For each of 16 point defects in crystals that contain gallium, the table shows the maximum gap near the Fermi level and defect formation energy. These are calculated values (PBE+D3(BJ), VASP).

```json
[
  {"crystal": "GaInSe2", "crystal structure": "P-6m2", "defect": "F interstitial, cell of 33 atoms", "max. gap near the Fermi level (eV)": 0.378, "defect formation energy (eV)": -2.43},
  {"crystal": "Ga4TeSe3", "crystal structure": "P3m1", "defect": "Se-on-Te antisite, cell of 32 atoms", "max. gap near the Fermi level (eV)": 0.458, "defect formation energy (eV)": -0.67},
  {"crystal": "Ga3InTeSe3", "crystal structure": "P3m1", "defect": "Ga-on-In antisite, −0.75% biaxial strain in the (0001) plane, cell of 32 atoms", "max. gap near the Fermi level (eV)": 0.498, "defect formation energy (eV)": -0.23},
  {"crystal": "GaIn3Se3S", "crystal structure": "P3m1", "defect": "Se-on-S antisite, cell of 32 atoms", "max. gap near the Fermi level (eV)": 0.379, "defect formation energy (eV)": 0.23},
  {"crystal": "Ga3InSe2S2", "crystal structure": "P3m1", "defect": "Se-on-S antisite (next to 3 In), cell of 32 atoms", "max. gap near the Fermi level (eV)": 0.900, "defect formation energy (eV)": 0.34},
  {"crystal": "Ga4Te2SeS", "crystal structure": "P3m1", "defect": "H interstitial, cell of 33 atoms", "max. gap near the Fermi level (eV)": 0.444, "defect formation energy (eV)": 1.19},
  {"crystal": "GaTe", "crystal structure": "C2/m", "defect": "Ga vacancy (site 1 of 3), cell of 35 atoms", "max. gap near the Fermi level (eV)": 0.218, "defect formation energy (eV)": 1.69},
  {"crystal": "GaTeCl", "crystal structure": "Pnnm", "defect": "H interstitial, cell of 25 atoms", "max. gap near the Fermi level (eV)": 1.358, "defect formation energy (eV)": 1.78},
  {"crystal": "Ga3InSe4", "crystal structure": "P3m1", "defect": "In interstitial, cell of 33 atoms", "max. gap near the Fermi level (eV)": 0.715, "defect formation energy (eV)": 1.96},
  {"crystal": "GaSBr", "crystal structure": "Pmmn", "defect": "Br interstitial, cell of 25 atoms", "max. gap near the Fermi level (eV)": 1.288, "defect formation energy (eV)": 2.00},
  {"crystal": "GaInTeSe", "crystal structure": "P3m1", "defect": "Ga vacancy (next to 1 Ga and 3 Se), cell of 31 atoms", "max. gap near the Fermi level (eV)": 0.324, "defect formation energy (eV)": 2.05},
  {"crystal": "Ga4SeS3", "crystal structure": "Imm2", "defect": "Se vacancy, cell of 31 atoms", "max. gap near the Fermi level (eV)": 0.562, "defect formation energy (eV)": 2.71},
  {"crystal": "Ga2SeS", "crystal structure": "P3m1", "defect": "Ga vacancy (site 8 of 8), cell of 47 atoms", "max. gap near the Fermi level (eV)": 0.297, "defect formation energy (eV)": 3.02},
  {"crystal": "Ga3InS4", "crystal structure": "P3m1", "defect": "S vacancy (site 3 of 4), cell of 31 atoms", "max. gap near the Fermi level (eV)": 0.509, "defect formation energy (eV)": 3.22},
  {"crystal": "GaInSeS", "crystal structure": "R3m", "defect": "S vacancy, cell of 27 atoms", "max. gap near the Fermi level (eV)": 0.499, "defect formation energy (eV)": 3.35},
  {"crystal": "GaSe", "crystal structure": "R3m", "defect": "Ga-on-Se antisite (site 1 of 2), +2% biaxial strain in the (0001) plane, cell of 28 atoms", "max. gap near the Fermi level (eV)": 0.804, "defect formation energy (eV)": 3.92}
]
```

The range of maximum gap near the Fermi level runs from 0.218 eV for the Ga vacancy in GaTe up to 1.358 eV for the H interstitial in GaTeCl. Knowing the defect formation energy of a crystal in this table says little about its maximum gap near the Fermi level. The mean maximum gap near the Fermi level is 0.521 eV among the 12 crystals that contain selenium and 0.843 eV among the others.